Table of Young's modulus, elastic constant C33, lattice parameter a and elastic constant C13 for crystals of space group P3m1

The table lists the Young's modulus, elastic constant C33, lattice parameter a and elastic constant C13 of 10 crystals of space group P3m1, all calculated with PBE+D4 in CP2K 2026.2.

| crystal | Young's modulus (GPa) | C33 (GPa) | a (Å) | C13 (GPa) |
|---|---|---|---|---|
| AlBBiAs | 118.71 | 182.6 | 3.9161 | 23 |
| In3SbP2 | 63.50 | 102.0 | 4.3236 | 32 |
| GaInN2 | 179.20 | 293.8 | 3.3768 | 88 |
| In4TeSe2S | 37.56 | 40.9 | 4.0785 | 14 |
| Al2GaAs3 | 105.02 | 143.4 | 4.0138 | 36 |
| InBPN | 190.39 | 369.6 | 3.3480 | 52 |
| Zn3HgSe2S2 | 63.07 | 116.8 | 3.9968 | 42 |
| Al2InAs3 | 88.96 | 129.9 | 4.1138 | 35 |
| Al4TeSe2S | 48.73 | 41.3 | 3.7776 | 11 |
| AlIn2AsP2 | 85.90 | 130.7 | 4.1117 | 38 |

The Young's modulus and the elastic constant C33 tend to rise together: a higher Young's modulus usually comes with a higher elastic constant C33. Compare In3SbP2 with Zn3HgSe2S2: a higher Young's modulus for In3SbP2 (63.50 GPa against 63.07 GPa) comes with a lower elastic constant C33 (102.0 GPa against 116.8 GPa). Among the 3 crystals that contain sulfur, the mean Young's modulus is 49.79 GPa. The other crystals give a mean of 118.81 GPa. The Young's modulus ranges from 37.56 GPa for In4TeSe2S to 190.39 GPa for InBPN.